**Minimum direct gaps of selected crystals that contain selenium**

For 11 crystals that contain selenium, the minimum direct gaps given below were computed with VASP 6.6.1 at the HSE06 level. All calculations were performed on structures previously relaxed at the PBEsol level. Values of the mean atomic mass follow from the formula of each crystal and are not calculation results.

\begin{tabular}{lrrr}
\hline
crystal & structure & mean atomic mass (u) & minimum direct gap (eV) \\
\hline
BeSe & NiAs type & 44 & 3.336 \\
Cd5TeSe4 & I-4m2 & 101 & 1.392 \\
Na2HgSnSe3S & Cm & 79 & 1.653 \\
Na2Ge2Se5 & Cmcm & 65 & 2.696 \\
Pb3TeSe2 & P-3m1 & 151 & 0.839 \\
Cd2SeS & P-4m2 & 84 & 1.829 \\
Zn3Cd2Se2S3 & R3m & 68 & 2.403 \\
Zn3Be2Se4S & I-4m2 & 56 & 3.097 \\
SnSe2 & I-42d & 92 & 1.934 \\
CdPbSe2 & Cm & 119 & 1.676 \\
Zn4Te2SeS & P-42m & 78 & 1.952 \\
\hline
\end{tabular}

- With some exceptions, the crystals with a higher mean atomic mass show a smaller minimum direct gap.
- This tendency is not without exceptions. Although SnSe2 has the higher mean atomic mass (92 u against 79 u for Na2HgSnSe3S), its minimum direct gap of 1.934 eV is larger than that of Na2HgSnSe3S, 1.653 eV.
- For the 3 entries that contain tellurium, the mean minimum direct gap amounts to 1.394 eV, as against 2.328 eV for the rest.